The table lists the transverse speed of sound and heat capacity at 300 K of 8 crystals of space group P-43m, calculated with PBEsol in VASP.

```
crystal,transverse speed of sound (km/s),isobaric heat capacity at 300 K (J/(K·mol of atoms))
Ga4P3N,3.57,21
Al3BN4,6.62,14
Al3BAs4,3.49,21
Al4AsN3,4.38,19
Si7Sn,4.14,21
YSc3Pt4Sb4,2.46,24
Si3C5,8.17,13
ZrTi3Ni4Sn4,3.14,23
```

The heat capacity at 300 K is highest for YSc3Pt4Sb4 (24 J/(K·mol of atoms)) and lowest for Si3C5 (13 J/(K·mol of atoms)). As a rule, a higher transverse speed of sound goes with a lower heat capacity at 300 K in this table.